For 12 crystals that contain gallium, the band gaps were calculated with rSCAN, using GPAW, and the results are collected in the following table. The structures used here are those obtained from a previous relaxation with r2SCAN. The mean atomic mass given in the table is not a result of the calculations but follows directly from the formula.

```
crystal     structure  band gap (eV)  mean atomic mass (u)
Al3GaB2N6        P3m1            4.1                    21
ScAlGa2O6          R3            4.4                    31
GaF3             R-3c            5.9                    32
AlGa4InN6        P3m1            1.3                    42
GaBAsN         Pmn2_1            0.6                    42
Al3GaSbAs3         Pm            1.1                    62
GaIn5P6          P3m1            0.8                    69
GaIn2As2P       I-4m2            0.5                    80
KGaTe2          I-42d            1.8                    91
GaIn2SbAs2      I-4m2            0.0                    95
GaAgTe2         I-42d            0.7                   108
AlGa3Bi3P        Pmm2            0.0                   112
```

A mean band gap of 0.6 eV is found for the 4 crystals that contain arsenic, as against 2.4 eV for the rest of the table. In general, the band gap decreases as the mean atomic mass increases, although the correspondence is not strict. KGaTe2 departs from this trend. Its mean atomic mass is higher than that of GaBAsN (91 u against 42 u), yet its band gap is larger (1.8 eV against 0.6 eV). Calculations of this kind do not establish whether all of these crystals can be made, and some of them exist only on paper.